### Table of static permittivity, band gap and electronic permittivity for crystals of three elements

The table below lists 6 crystals of three elements with their static permittivity, band gap and electronic permittivity, all calculated with r2SCAN in the unnamed plane-wave code.

```json
[
  {"crystal": "TiZnN2 (P3m1)", "static relative permittivity": 214, "band gap (eV)": 1.347, "electronic relative permittivity": 10.74},
  {"crystal": "HfSiS4 (I4_1/amd)", "static relative permittivity": 14, "band gap (eV)": 2.038, "electronic relative permittivity": 7.54},
  {"crystal": "Al5InN6 (P31m)", "static relative permittivity": 9, "band gap (eV)": 3.605, "electronic relative permittivity": 4.62},
  {"crystal": "AlSbO3 (R3m)", "static relative permittivity": 16, "band gap (eV)": 3.618, "electronic relative permittivity": 4.67},
  {"crystal": "CaSb2O6 (P-31m)", "static relative permittivity": 9, "band gap (eV)": 3.663, "electronic relative permittivity": 3.36},
  {"crystal": "Lu3YO6 (Cm)", "static relative permittivity": 20, "band gap (eV)": 4.682, "electronic relative permittivity": 4.20}
]
```

Lu3YO6 has the largest band gap in the table at 4.682 eV, and TiZnN2 the smallest band gap at 1.347 eV. There is a tendency for the electronic permittivity to be lower where the band gap is larger. An exception to this is AlSbO3 compared with Al5InN6. Its band gap is larger (3.618 eV against 3.605 eV), and still its electronic permittivity (4.67) is higher than that of Al5InN6 (4.62). The 3 crystals that contain oxygen have a mean band gap of 3.988 eV, against 2.330 eV for the rest.